Below are lattice parameter c and formation energy of 12 crystals of the NiAs type. All values come from AM05 calculations run in VASP 6.6.1.

| crystal | c (Å) | formation energy (eV/atom) |
|---|---|---|
| TiSn | 6.91 | -0.11 |
| MnBi | 5.63 | 0.27 |
| TiGe | 6.46 | -0.45 |
| SiC | 4.73 | 0.41 |
| SiGe | 5.83 | 0.27 |
| PtSn | 5.43 | -0.58 |
| RhSn | 5.69 | -0.48 |
| ZnTe | 6.58 | -0.13 |
| PtBi | 5.48 | -0.25 |
| PtAs | 5.39 | -0.26 |
| NaBr | 7.50 | -1.53 |
| PtSb | 5.45 | -0.42 |

Across these entries the lattice parameter c and the formation energy vary without a clear pattern between them. Going down the group in PtAs -0.26 eV/atom, PtSb -0.42 eV/atom, PtBi -0.25 eV/atom, the formation energy does not move in one direction throughout.